We calculated the c-axis Drude plasma energy and electron–phonon coupling constant of 11 crystals that contain aluminium with r2SCAN as implemented in the unnamed code, and the table that follows reports the values obtained.

| crystal | structure | c-axis Drude plasma energy (eV) | electron–phonon coupling λ |
|---|---|---|---|
| Al3Ni2Pt | P4/mmm | 6.2 | 0.515 |
| V2Al | I4/mmm | 2.2 | 0.429 |
| Al3Cu | I4/mmm | 10.2 | 0.416 |
| Ti2AlCu | P4/mmm | 3.1 | 0.392 |
| Ta2Al3Co | R-3m | 3.6 | 0.386 |
| AlGaNi2 | P4/mmm | 6.9 | 0.352 |
| Hf2Al3Pd | R-3m | 4.2 | 0.327 |
| NbAl3Ni2 | P4/mmm | 4.9 | 0.284 |
| Al3NiIrRu | P3m1 | 4.6 | 0.221 |
| AlCu5 | P-62m | 8.8 | 0.204 |
| AlGaCo2 | P4/mmm | 3.5 | 0.077 |

Sorting the crystals by electron–phonon coupling constant does not bring their c-axis Drude plasma energy into any recognizable order. If only the 3 crystals that contain copper are considered, the average c-axis Drude plasma energy is 7.4 eV, whereas the other crystals give an average of 4.5 eV.